Formation energy, degree of spin polarisation near the Fermi level and maximum atomic spin moment of crystals of space group P4mm that contain nickel

For 11 crystals of space group P4mm that contain nickel, we calculated the formation energy, degree of spin polarisation near the Fermi level and maximum atomic spin moment with PBEsol in GPAW 26.7.0, and the results are collected in the table below.

\begin{tabular}{lrrr}
\hline
crystal & formation energy (eV/atom) & degree of spin polarisation (\%) & max. spin moment of an atom (μB) \\
\hline
FeCo3Ni3Pt & -0.038 & 60 & 2.70 \\
CdFeNiPb & 0.369 & 59 & 2.51 \\
Ti2Ta2NiRu5 & -0.395 & 16 & 0.35 \\
Fe3CoNiPd & 0.008 & 67 & 2.78 \\
Fe2Ni3Pt3 & -0.124 & 56 & 2.99 \\
Co2Ni2PdPt3 & -0.044 & 61 & 1.91 \\
Mn2FeNi3 & 0.033 & 17 & 2.01 \\
FeCo3Ni3Pd & 0.015 & 67 & 2.67 \\
MnFe2Ni5Pt2 & -0.015 & 34 & 3.04 \\
Mn2Fe2Ni3Pd & 0.036 & 36 & 3.31 \\
Co3Ni3Ru2 & 0.144 & 6 & 1.17 \\
\hline
\end{tabular}

Within this set, the degree of spin polarisation near the Fermi level shows no evident dependence on the formation energy. Of all entries, CdFeNiPb has the highest formation energy (0.369 eV/atom) and Ti2Ta2NiRu5 the lowest (-0.395 eV/atom).